Isotopically pure lattice thermal conductivity at 300 K, effective electron mass, minimum direct gap and lattice parameter a for a set of crystals with the zinc-blende structure

Listed here are 6 crystals with the zinc-blende structure together with their isotopically pure lattice thermal conductivity at 300 K, effective electron mass, minimum direct gap and lattice parameter a, each obtained from an r2SCAN calculation in the unnamed code.

\begin{tabular}{lrrrr}
\hline
crystal & lattice thermal conductivity at 300 K, single isotopes (W/(m K)) & electron mass (mₑ) & minimum direct gap (eV) & a (Å) \\
\hline
GaN & 311 & 0.173 & 2.2 & 4.498 \\
GaP & 114 & 0.303 & 2.4 & 5.452 \\
AlP & 107 & 0.322 & 3.9 & 5.479 \\
InP & 78 & 0.074 & 1.0 & 5.907 \\
ZnS & 40 & 0.194 & 2.7 & 5.389 \\
CdS & 16 & 0.153 & 1.5 & 5.878 \\
\hline
\end{tabular}

Of all entries, InP has the smallest effective electron mass at 0.074 mₑ, and AlP the largest at 0.322 mₑ. As a rule, though with some exceptions, the crystals with the larger minimum direct gaps also have the larger effective electron masses. For ZnS (minimum direct gap 2.7 eV, effective electron mass 0.194 mₑ) and GaP (minimum direct gap 2.4 eV, effective electron mass 0.303 mₑ), the tendency fails: the larger minimum direct gap belongs to ZnS, yet its effective electron mass is smaller. The series AlP 0.322 mₑ, GaP 0.303 mₑ, InP 0.074 mₑ replaces one element by the next heavier one in its group, and the effective electron mass decreases each time.